# Table of effective electron mass, mean nearest-neighbour distance and formation energy for crystals of space group P-4m2

Below are the effective electron mass, mean nearest-neighbour distance and formation energy of 17 crystals of space group P-4m2. All values were calculated with PBEsol using VASP. As with all such calculations, the results say nothing about whether every crystal here can be made, and some are only on paper.

| crystal | electron mass (mₑ) | mean nearest-neighbour distance (Å) | formation energy (eV/atom) |
|---|---|---|---|
| CsKMgS2 | 0.4 | 2.86 | -0.852 |
| Ca6As2Br3Cl3 | 0.4 | 2.85 | -1.964 |
| K2MnCdCu2S4 | 2.1 | 2.63 | -0.677 |
| GaIn5P6 | 0.1 | 2.50 | -0.222 |
| ZnCdSe2 | 0.1 | 2.50 | -0.600 |
| Ca2CdSe2F2 | 0.3 | 2.47 | -2.400 |
| ZnCd2HgS4 | 0.1 | 2.46 | -0.541 |
| Mg3Zn3Se4S2 | 0.2 | 2.43 | -0.976 |
| MgCdO2 | 0.2 | 2.04 | -1.841 |
| TaAsO4 | 0.5 | 2.03 | -1.952 |
| Mg3CdO4 | 0.3 | 2.01 | -2.253 |
| InAlN2 | 0.2 | 1.98 | -0.705 |
| BaLiCuO2 | 0.5 | 1.97 | -1.710 |
| Li4Hf2SiGeO10 | 0.6 | 1.83 | -2.728 |
| Zr2Hf2SiGe3O16 | 0.6 | 1.78 | -2.836 |
| Zr2Hf2Si3GeO16 | 1.5 | 1.74 | -3.136 |
| ZrHf2Si4SnO16 | 0.6 | 1.71 | -3.027 |

Of all entries, CsKMgS2 has the largest mean nearest-neighbour distance, at 2.86 Å, and ZrHf2Si4SnO16 the smallest, at 1.71 Å. Formation energy and mean nearest-neighbour distance tend to rise together here: a larger mean nearest-neighbour distance mostly comes with a higher formation energy. Ca6As2Br3Cl3 and InAlN2 go against this tendency. The mean nearest-neighbour distance of Ca6As2Br3Cl3 is larger (2.85 Å against 1.98 Å), but its formation energy is lower (-1.964 eV/atom against -0.705 eV/atom). With almost equal mean nearest-neighbour distance (2.50 Å for GaIn5P6, 2.47 Å for Ca2CdSe2F2), the two still differ clearly in formation energy: -0.222 eV/atom and -2.400 eV/atom.